### On the mean nearest-neighbour distance and effective hole mass of crystals that contain aluminium

The table below lists the mean nearest-neighbour distance and effective hole mass of 10 crystals that contain aluminium, as they were calculated with PBEsol in VASP. Unlike the other columns, the mean atomic mass was not calculated but taken from the chemical formula.

```
crystal     structure  mean nearest-neighbour distance (Å)  mean atomic mass (u)  hole mass (mₑ)
Al3InAs2P2       Fmm2                                 2.42                    51           0.241
YAl3In2N6          Cm                                 1.96                    40           1.354
Al2SeS2          Imm2                                 2.31                    39           0.764
TaNbAl2O8        Cmmm                                 1.94                    38           1.640
Zn3AlGaO6         R3m                                 1.94                    35           1.066
Al4GaP5           I-4                                 2.36                    33           0.319
Sc3Al2GaN6         Cm                                 1.95                    29           0.568
Sc2Al2GaN5       C2/m                                 2.08                    28           0.480
ScAlO3             Cm                                 1.87                    24           3.247
ScAl3O6         P-3m1                                 1.89                    22           0.804
```

The largest effective hole mass in the table was that of ScAlO3, 3.247 mₑ, and the smallest was that of Al3InAs2P2, 0.241 mₑ. Where the mean nearest-neighbour distance was larger, the effective hole mass was mostly smaller. This did not hold for YAl3In2N6 and ScAl3O6. The mean nearest-neighbour distance of YAl3In2N6 was larger (1.96 Å against 1.89 Å), while its effective hole mass was larger (1.354 mₑ against 0.804 mₑ). For ScAlO3 and ScAl3O6, the mean nearest-neighbour distance was almost the same (1.87 Å and 1.89 Å), while the effective hole mass was not (3.247 mₑ and 0.804 mₑ). The mean effective hole mass was 1.689 mₑ for the 4 crystals that contain oxygen and 0.621 mₑ for the others.